### Calculated maximum shift of a host atom and defect formation energy of fluorine interstitials

Below you will find 12 fluorine interstitials, each with its maximum shift of a host atom and defect formation energy. These numbers were calculated, not measured: the method is PET-MAD-S 1.6, and the program is UPET 0.3.1.

```
crystal     crystal structure                            defect  max. shift of a host atom (Å)  defect formation energy (eV)
CdHgTeSe                 P3m1  F interstitial, cell of 37 atoms                           0.38                          -2.3
Si2GeC                  P-4m2  F interstitial, cell of 33 atoms                           0.07                          -1.8
Ge                   P4_32_12  F interstitial, cell of 25 atoms                           0.66                          -2.3
Al8Sb4As3P                 C2  F interstitial, cell of 33 atoms                           0.35                          -3.3
GaAlAs2                   R3m  F interstitial, cell of 29 atoms                           0.28                          -2.7
In2CdSe4                P-42m  F interstitial, cell of 29 atoms                           0.22                          -2.2
PbSe                rock salt  F interstitial, cell of 33 atoms                           0.32                          -2.8
AlGa5As3P3                 Pm  F interstitial, cell of 25 atoms                           0.29                          -2.4
Si5Ge                    P3m1  F interstitial, cell of 25 atoms                           0.03                          -1.7
In4As3P                  Pmm2  F interstitial, cell of 33 atoms                           0.19                          -2.5
AlAgSb4O12               P2/m  F interstitial, cell of 37 atoms                           0.73                          -0.2
Si3Ge4Sn                 P3m1  F interstitial, cell of 33 atoms                           0.03                          -2.6
```

The highest defect formation energy belongs to the F interstitial in AlAgSb4O12 (-0.2 eV), and the lowest to the F interstitial in Al8Sb4As3P (-3.3 eV). In this table, the maximum shift of a host atom and the defect formation energy are not related in any clear way. Averaged over the 4 crystals that contain arsenic, the defect formation energy is -2.7 eV. Over all the others, it is -2.0 eV. A quick note on the defects: they are neutral, and the energies refer to atoms exchanged with the pure elements.